Listed below are 9 crystals with the wurtzite structure with their minimum direct gaps, calculated in VASP at the HSE06 level. All calculations start from structures relaxed earlier with PBE. The column of mean atomic mass is derived from the formula alone.

<table>
<tr><th>crystal</th><th>minimum direct gap (eV)</th><th>mean atomic mass (u)</th></tr>
<tr><td>BN</td><td>9.888</td><td>12.4</td></tr>
<tr><td>SiC</td><td>5.034</td><td>20.0</td></tr>
<tr><td>BP</td><td>3.633</td><td>20.9</td></tr>
<tr><td>GaN</td><td>2.979</td><td>41.9</td></tr>
<tr><td>BAs</td><td>2.919</td><td>42.9</td></tr>
<tr><td>ZnS</td><td>3.304</td><td>48.7</td></tr>
<tr><td>BSb</td><td>1.919</td><td>66.3</td></tr>
<tr><td>AgCl</td><td>2.784</td><td>71.7</td></tr>
<tr><td>CdS</td><td>2.141</td><td>72.2</td></tr>
</table>

BN shows the largest minimum direct gap in the table, 9.888 eV. The smallest minimum direct gap, 1.919 eV, belongs to BSb. In most cases, a larger minimum direct gap goes with a lower mean atomic mass. ZnS and GaN depart from this tendency. The minimum direct gap of ZnS is larger (3.304 eV against 2.979 eV), but its mean atomic mass is higher (48.7 u against 41.9 u). In the series BN 9.888 eV, BP 3.633 eV, BAs 2.919 eV, BSb 1.919 eV, one element moves down a group of the periodic table, and the minimum direct gap falls at every step.